Distance to the site's neighbours and change in volume per atom across point defects in crystals that contain arsenic

This table holds calculated values of the distance to the site's neighbours and change in volume per atom for 15 point defects in crystals that contain arsenic. The calculations were done in SIESTA at the PBEsol level.

| crystal | crystal structure | defect | mean distance to neighbours (Å) | change in volume (%) |
|---|---|---|---|---|
| In6SbAs5 | Pm | 16.7% Cd | 2.6420 | -0.9 |
| Ga3SbAsP | P3m1 | 8.33% Sn | 2.7067 | 3.1 |
| Mg2AsCl | P3m1 | 11.1% Se, −1.2% biaxial strain in the (0001) plane | 2.5555 | 0.8 |
| Sr2AsH | P4/mmm | Ge-doped, −1% biaxial strain in the (001) plane, cell of 32 atoms | 3.2240 | -0.8 |
| MgSnAs2 | R3m | 14.3% In | 2.6374 | 1.1 |
| AlGaBiAs | I2_12_12_1 | 12.5% Si, +2% biaxial strain in the (001) plane | 2.5954 | -0.2 |
| CoAgAs4 | R-3m | 6.25% Ge | 2.7557 | -0.3 |
| GaIn2As2P | P3m1 | Hg-doped, cell of 24 atoms | 2.5953 | 1.0 |
| In4SbAs3 | P-42m | 8.33% Se, +3% biaxial strain in the (001) plane | 2.8052 | 0.8 |
| CaAuAs | P6_3/mmc | 25% La | 3.2565 | 1.7 |
| InAs | zinc blende | 12.5% Mn | 2.4692 | -3.2 |
| Ga4InAs3P2 | R3m | 8.33% Bi | 2.6856 | 1.7 |
| AlGaAsN | P3m1 | 12.5% Ge | 1.9642 | 0.9 |
| Ga4SbAsP2 | P3m1 | 25% Hg | 2.5483 | 4.1 |
| Al4In4Sb3As5 | Cm | 25% Si | 2.4905 | -0.3 |

Knowing the change in volume per atom of a crystal here tells us little about its distance to the site's neighbours. For the change in volume per atom, the two extremes are Ga4SbAsP2 with 25% Hg, at 4.1 %, and InAs with 12.5% Mn, at -3.2 %. Averaged over the 4 crystals that contain phosphorus, the change in volume per atom is 2.5 %, compared with 0.0 % for the remaining crystals.